The maximum zone-centre phonon frequency without LO shift and volume per atom of 13 crystals of space group Cmc2_1 were calculated with MACE-MPA-0, using MACE, and are collected in the table.

```
crystal    max. phonon at Γ, no LO shift (cm⁻¹)  volume per atom (Å³)
Al3As2P                                     384                  22.6
Ca2YInSe5                                   267                  26.6
BaCa2P2                                     279                  29.1
Ba2MgAs2                                    226                  33.3
RuMo2N3                                     546                   9.8
ZrMo2N3                                     574                  11.0
ZrW3Si4                                     422                  15.1
ZnGeO2                                      521                  12.8
ZrTa3Si4                                    441                  15.7
Mg3Zr2O7                                    689                  11.9
Ti2N2O                                      743                  16.9
Sc2ZrO5                                     697                  14.0
Ba2CaAs2                                    198                  36.7
```

For the majority of entries, a larger volume per atom is accompanied by a lower maximum zone-centre phonon frequency without LO shift. Comparing Ti2N2O with RuMo2N3 gives a counterexample. The volume per atom of Ti2N2O (16.9 Å³) exceeds that of RuMo2N3 (9.8 Å³), while the maximum zone-centre phonon frequency without LO shift of Ti2N2O (743 cm⁻¹) is higher than that of RuMo2N3 (546 cm⁻¹). Ti2N2O has the highest maximum zone-centre phonon frequency without LO shift in the table (743 cm⁻¹), and Ba2CaAs2 the lowest maximum zone-centre phonon frequency without LO shift (198 cm⁻¹).